Point defects in crystals that contain magnesium and their outward shift of the neighbours, defect formation energy and maximum shift of a host atom

The table lists the outward shift of the neighbours, defect formation energy and maximum shift of a host atom of 18 point defects in crystals that contain magnesium. All values were calculated with PET-OMat-S in UPET.

| crystal | crystal structure | defect | mean outward shift of neighbours (Å) | defect formation energy (eV) | max. shift of a host atom (Å) |
|---|---|---|---|---|---|
| MgCd3HgTe5 | Imm2 | Cd vacancy (site 2 of 3), cell of 29 atoms | −0.183 | 2.491 | 0.20 |
| Mg17Al6Tl6 | C2 | Tl vacancy (next to 1 Al, 9 Mg and 2 Tl), cell of 28 atoms | −0.124 | 0.093 | 0.83 |
| MgZn5Te3S3 | P3m1 | Zn-on-Te antisite (site 1 of 3), cell of 36 atoms | −0.097 | 2.915 | 0.21 |
| MgZn2Te3 | P-4m2 | Zn vacancy (site 1 of 2), cell of 23 atoms | −0.090 | 2.381 | 0.12 |
| MgHgS2 | R3m | Hg vacancy, cell of 27 atoms | −0.081 | 2.689 | 0.16 |
| MgSe | rock salt | Se vacancy, cell of 53 atoms | −0.048 | 4.090 | 0.05 |
| MgZnSeS | P3m1 | S vacancy, cell of 35 atoms | −0.023 | 3.632 | 0.78 |
| Mg | fcc | Mg vacancy, cell of 26 atoms | −0.017 | 0.768 | 0.02 |
| YMg2 | P6_3/mmc | Mg-on-Y antisite, cell of 36 atoms | −0.010 | 0.297 | 0.10 |
| LaMgGa | P-62m | Mg vacancy, cell of 26 atoms | −0.004 | 1.251 | 0.18 |
| MgCuSi | P-62m | Cu-on-Si antisite (next to 6 Cu and 3 Mg), cell of 27 atoms | 0.009 | 0.002 | 0.11 |
| MgZrInC | P-6m2 | Mg-on-In antisite (next to 6 In and 6 Zr), cell of 32 atoms | 0.015 | 0.906 | 0.04 |
| Mg6AgAu | P4/mmm | Au vacancy, cell of 31 atoms | 0.059 | 2.177 | 0.15 |
| La2MgZn3Al4 | P-4m2 | Mg-on-Al antisite (site 2 of 3), cell of 30 atoms | 0.064 | 0.463 | 0.07 |
| Mg2SeS | R-3m | Se-on-S antisite, cell of 28 atoms | 0.065 | 0.404 | 0.07 |
| MgZnO2 | R-3m | Mg vacancy, −1.5% biaxial strain in the (0001) plane, cell of 27 atoms | 0.159 | 6.768 | 0.16 |
| MgZnCd2O4 | P3m1 | Zn vacancy, cell of 31 atoms | 0.252 | 5.505 | 0.28 |
| CaMgO4 | P2_1/c | Ca vacancy, cell of 23 atoms | 0.254 | 7.758 | 0.46 |

Knowing the outward shift of the neighbours of a crystal here says little about its defect formation energy. The smallest outward shift of the neighbours belongs to the Cd vacancy in MgCd3HgTe5 (−0.183 Å). The largest belongs to the Ca vacancy in CaMgO4 (0.254 Å). Crystals that contain oxygen number 3. On average their outward shift of the neighbours is 0.222 Å, against −0.031 Å for the others. The energies are for neutral defects. Atoms are taken from or given to the pure elements.